Below are calculated values of the Poisson's ratio and minimum optical phonon frequency for 8 crystals that contain cobalt, obtained with LDA in SIESTA.

```
crystal         structure  Poisson's ratio  min. optical phonon at Γ (cm⁻¹)
CdCoO2              P-4m2           0.4565                               91
CoPtGe2              P2_1           0.4042                               64
Co3N4               Fd-3m           0.3972                               79
Hf4CoIr3Sb4         P-43m           0.3058                               94
Zr4CoIr3Sb4         P-43m           0.3028                              102
Co2P         antifluorite           0.3011                              322
ZrCoP        half-Heusler           0.2890                              277
Al3Co2              P-3m1           0.2613                              208
```

- CdCoO2 stands out with the highest Poisson's ratio, 0.4565, whereas the lowest value, 0.2613, is found for Al3Co2.
- The minimum optical phonon frequency and the Poisson's ratio broadly move in opposite directions: a higher minimum optical phonon frequency usually comes with a lower Poisson's ratio.
- Co2P and Al3Co2 go against this tendency: with a minimum optical phonon frequency of 322 cm⁻¹, Co2P exceeds Al3Co2 (208 cm⁻¹) in this respect, yet its Poisson's ratio, 0.3011, is higher than that of Al3Co2, 0.2613.